## Density and mean nearest-neighbour distance for a set of crystals that contain carbon

This table gathers calculated values of density and mean nearest-neighbour distance for 15 crystals that contain carbon. The calculations used MACE-MPA-0 and were run in MACE.

```
crystal        structure  density (g/cm³)  mean nearest-neighbour distance (Å)
TiSi6C7              R3m             3.25                                1.904
SiCO4             C222_1             2.71                                1.432
Nb2InC          P6_3/mmc             7.98                                2.418
SiSn2C            P2_1/m             5.39                                2.052
Ga4C               Pm-3m             6.09                                2.327
KIn2SbC             P4mm             4.56                                2.602
Ti2CN               Pmmm             5.12                                2.123
Si2GeC3           P6_3mc             4.10                                1.914
Si4Ge2SnC           P3m1             3.94                                2.326
Zr3HfC4             Cmmm             7.95                                2.347
NiPbC       half-Heusler             9.76                                2.485
Si4Ge3SnC2            Cm             4.42                                2.083
MgB2C2              Pnnm             2.54                                1.715
TiTaSi2C4           P3m1             5.69                                1.950
ZrTa4C5             R-3m            12.65                                2.243
```

Crystals with a higher density tend to have a larger mean nearest-neighbour distance as well. ZrTa4C5 and KIn2SbC go against this trend: ZrTa4C5 has the higher density of the two (12.65 g/cm³ against 4.56 g/cm³), yet its mean nearest-neighbour distance is smaller (2.243 Å against 2.602 Å).

ZrTa4C5 shows the highest density in the table, at 12.65 g/cm³, while MgB2C2 shows the lowest, at 2.54 g/cm³. On average, the density is 4.21 g/cm³ for the 7 crystals that contain silicon and 7.08 g/cm³ for the others.